The table lists the minimum optical phonon frequency, elastic constant C11 and elastic constant C13 of 10 crystals of space group I-4m2, calculated with PBE in VASP.

| crystal | min. optical phonon at Γ (cm⁻¹) | C11 (GPa) | C13 (GPa) |
|---|---|---|---|
| AlIn2As3 | 51.1 | 99.94 | 40.9 |
| Al3Sb2As | 62.3 | 102.74 | 39.5 |
| Zn3TeS2 | 62.3 | 105.14 | 46.2 |
| Ga2In3P5 | 50.7 | 121.62 | 49.0 |
| AlIn2P3 | 63.3 | 122.79 | 50.9 |
| NbAl2Ni | 129.4 | 181.19 | 106.9 |
| AlIn2N3 | 103.4 | 257.31 | 117.4 |
| LaTaGe2O8 | 74.9 | 288.93 | 113.0 |
| HfGeO4 | 134.3 | 302.02 | 129.1 |
| YTaSi2O8 | 125.2 | 372.93 | 129.4 |

At 134.3 cm⁻¹, the minimum optical phonon frequency of HfGeO4 is the highest in the set. That of Ga2In3P5, 50.7 cm⁻¹, is the lowest. As a rule, though with exceptions, the crystals with a higher minimum optical phonon frequency also have a higher elastic constant C11. The tendency does not hold for Al3Sb2As and Ga2In3P5. Although Al3Sb2As has the higher minimum optical phonon frequency, 62.3 cm⁻¹ compared with 50.7 cm⁻¹, its elastic constant C11 of 102.74 GPa is lower than the 121.62 GPa of Ga2In3P5. Moving down the group in the series AlIn2N3 103.4 cm⁻¹, AlIn2P3 63.3 cm⁻¹, AlIn2As3 51.1 cm⁻¹, the minimum optical phonon frequency drops at each step.